Crystals of space group P-6m2 that contain ruthenium: elastic constant C12, elastic constant C44, transverse speed of sound and elastic constant C33

The table below has 7 crystals of space group P-6m2 that contain ruthenium in it. The columns are elastic constant C12, elastic constant C44, transverse speed of sound and elastic constant C33. None of it is measured. It all comes from PET-OMat-S runs in UPET.

| crystal | C12 (GPa) | C44 (GPa) | transverse speed of sound (km/s) | C33 (GPa) |
|---|---|---|---|---|
| NiRu3 | 162.9 | 113.8 | 3.5 | 485 |
| Co3Cu5Ru2 | 117.3 | 62.5 | 2.8 | 288 |
| RhRu3 | 169.8 | 124.6 | 3.6 | 556 |
| CoRhRu2 | 161.7 | 107.3 | 3.3 | 467 |
| NiIrRu2 | 181.5 | 102.9 | 3.0 | 474 |
| CoNiRu2 | 157.4 | 101.6 | 3.3 | 422 |
| Al6NiRu | 142.3 | 44.1 | 3.2 | 247 |

For the elastic constant C44, the two ends are RhRu3 at 124.6 GPa and Al6NiRu at 44.1 GPa. Put the elastic constant C33 next to the elastic constant C44. Mostly, when one goes up, so does the other. Here's an exception. The elastic constant C33 of NiIrRu2, 474 GPa, is higher than the 467 GPa of CoRhRu2. Even so, the elastic constant C44 of NiIrRu2 is lower: 102.9 GPa, where CoRhRu2 has 107.3 GPa.